### Computed mean nearest-neighbour distance, bulk modulus and band gap for crystals of space group P-4m2 that contain selenium

Below are 14 crystals of space group P-4m2 that contain selenium with their mean nearest-neighbour distance, bulk modulus and band gap. We computed them with PBEsol, using the unnamed code. The column with mean atomic mass needs no calculation. The formula fixes it.

| crystal | mean atomic mass (u) | mean nearest-neighbour distance (Å) | bulk modulus (GPa) | band gap (eV) |
|---|---|---|---|---|
| Hg6SeS5 | 120.23 | 2.555 | 58.70 | 0.00 |
| Hf2SiGeSe2 | 102.61 | 2.685 | 123.32 | 0.00 |
| InAgSe2 | 95.16 | 2.602 | 54.41 | 0.00 |
| ZnCdSe2 | 83.93 | 2.498 | 58.01 | 0.73 |
| Cd2SeO | 79.95 | 2.368 | 69.95 | 0.00 |
| GaCuSe2 | 72.80 | 2.389 | 71.11 | 0.00 |
| Ga3CuAs2Se2 | 72.56 | 2.417 | 68.80 | 0.00 |
| Sr2CdSe2F2 | 69.08 | 2.543 | 54.70 | 1.90 |
| Sc3AgAs2Se2 | 68.82 | 2.585 | 56.47 | 1.01 |
| LiGa3As2Se2 | 65.49 | 2.447 | 50.36 | 0.71 |
| Al3AgAs2Se2 | 62.08 | 2.459 | 66.45 | 1.00 |
| Zn6SeS5 | 52.63 | 2.332 | 76.39 | 1.84 |
| LiAl3As2Se2 | 49.46 | 2.445 | 51.75 | 1.76 |
| Al3CuP2Se2 | 45.55 | 2.371 | 80.23 | 0.87 |

A higher mean atomic mass tends to go with a smaller band gap. The trend fails for Sr2CdSe2F2 and Al3CuP2Se2. Sr2CdSe2F2 has the higher mean atomic mass of the two, 69.08 u against 45.55 u. Still, its band gap is larger, at 1.90 eV against 0.87 eV.

Of the crystals, 3 contain aluminium. Their mean band gap is 1.21 eV, against 0.56 eV for the others. Sr2CdSe2F2 and Sc3AgAs2Se2 have nearly the same mean atomic mass (69.08 u and 68.82 u). Their band gap differs clearly: 1.90 eV against 1.01 eV.